This table gives calculated values of the maximum shift of a host atom and defect formation energy for 13 point defects in crystals that contain silicon, with every calculation done in the unnamed plane-wave code at the PBEsol level.

```
crystal,crystal structure,defect,max. shift of a host atom (Å),defect formation energy (eV)
Si2Ge2SnC,P3m1,"Si-on-Ge antisite (3-fold site), −2% biaxial strain in the (0001) plane, cell of 54 atoms",0.03,-0.1
Ni4SiGe,Pmn2_1,"Ge-on-Si antisite, cell of 24 atoms",0.06,0.8
CaSi2,R-3m,"Si vacancy (site 2 of 2), cell of 23 atoms",0.11,2.4
Si2Ge3Sn,I-4m2,"Sn-on-Ge antisite (next to 2 Si and 2 Sn), +1% biaxial strain in the (001) plane, cell of 54 atoms",0.12,0.3
NbNiSi,half-Heusler,"Nb-on-Ni antisite, cell of 24 atoms",0.12,2.5
BaSi2,CdI2 type,"H interstitial, cell of 28 atoms",0.14,-0.1
CoPt3Si2Ge2,Pm,"Co-on-Si antisite (6-fold site), cell of 32 atoms",0.21,2.6
CaMn2Si4O12,C2,"O vacancy (site 3 of 6), cell of 37 atoms",0.21,4.9
HfPtSi2,Pmn2_1,"Pt-on-Si antisite (next to 4 Hf, 3 Pt and 3 Si), cell of 32 atoms",0.22,-0.9
Pt2Si,P31m,"Pt-on-Si antisite (site 2 of 2), cell of 27 atoms",0.28,4.9
HfTiSi3Ge,C2,"B interstitial, cell of 37 atoms",0.31,0.6
Si4Sn3,R3m,"O interstitial, cell of 43 atoms",0.42,-3.6
Si3Ge5Sn2,Imm2,"Ge vacancy (site 2 of 3), cell of 29 atoms",1.62,2.0
```

The maximum shift of a host atom ranges from 0.03 Å for the Si-on-Ge antisite in Si2Ge2SnC, which has the smallest maximum shift of a host atom, up to 1.62 Å for the Ge vacancy in Si3Ge5Sn2, which has the largest maximum shift of a host atom. In this table, the defect formation energy and the maximum shift of a host atom do not seem to be related in any clear way.